Minimum optical phonon frequency and Debye temperature computed for crystals of space group P2/m that contain tungsten

Here are 9 crystals of space group P2/m that contain tungsten with their minimum optical phonon frequency and Debye temperature. The values were calculated with PET-MAD-S 1.6, using UPET 0.3.1.

<table>
<tr><th>crystal</th><th>min. optical phonon at Γ (cm⁻¹)</th><th>elastic Debye temperature (K)</th></tr>
<tr><td>AgW3</td><td>73.81</td><td>323.2</td></tr>
<tr><td>Ta2NbWS8</td><td>74.57</td><td>392.3</td></tr>
<tr><td>Nb3WO8</td><td>79.36</td><td>494.8</td></tr>
<tr><td>AlW7</td><td>81.44</td><td>349.9</td></tr>
<tr><td>TiRu2WO8</td><td>81.48</td><td>544.2</td></tr>
<tr><td>ReW3</td><td>100.69</td><td>315.1</td></tr>
<tr><td>Ta5W3</td><td>101.00</td><td>230.7</td></tr>
<tr><td>TaWMo2</td><td>125.97</td><td>337.5</td></tr>
<tr><td>W3MoSi8</td><td>143.92</td><td>606.1</td></tr>
</table>

Of the crystals in the table, W3MoSi8 has the highest minimum optical phonon frequency (143.92 cm⁻¹) and AgW3 the lowest minimum optical phonon frequency (73.81 cm⁻¹). The Debye temperature does not follow the minimum optical phonon frequency in any obvious way in this set. The minimum optical phonon frequency is almost identical for AlW7 and TiRu2WO8, at 81.44 cm⁻¹ and 81.48 cm⁻¹. Their Debye temperature is not: 349.9 K for AlW7 and 544.2 K for TiRu2WO8.